**Crystals of space group P6_3mc: mean nearest-neighbour distance and band gap from calculation**

This table gathers mean nearest-neighbour distance and band gap for 16 crystals of space group P6_3mc. All of them came from LDA calculations run in SIESTA.

| crystal | mean nearest-neighbour distance (Å) | band gap (eV) |
|---|---|---|
| GaInTe2 | 2.662 | 0.00 |
| NbSeS | 2.497 | 0.00 |
| RuWCN | 2.050 | 0.00 |
| LiZnGe | 2.556 | 0.00 |
| NbSiC2 | 1.948 | 0.00 |
| SnTeSe | 2.927 | 0.00 |
| TiTaAlC | 2.285 | 0.00 |
| VSeS | 2.368 | 0.00 |
| ZrC | 2.176 | 0.00 |
| GaInSe2 | 2.546 | 0.28 |
| Ga4TeSe3 | 2.464 | 0.38 |
| NaLi2Sb | 2.811 | 0.76 |
| Na2LiSb | 2.874 | 0.86 |
| GaInS2 | 2.425 | 0.96 |
| TiSi2C3 | 1.908 | 1.07 |
| MgSe | 2.564 | 2.58 |

At one end of the range was SnTeSe, with a mean nearest-neighbour distance of 2.927 Å. At the other was TiSi2C3, with 1.908 Å. In this table, the mean nearest-neighbour distance and the band gap showed no clear relation to each other. The series GaInS2 2.425 Å, GaInSe2 2.546 Å, GaInTe2 2.662 Å replaced one element by the next one down its group, and the mean nearest-neighbour distance rose with each step. LiZnGe and MgSe matched closely in mean nearest-neighbour distance, with 2.556 Å and 2.564 Å, while their band gaps of 0.00 eV and 2.58 eV were clearly apart.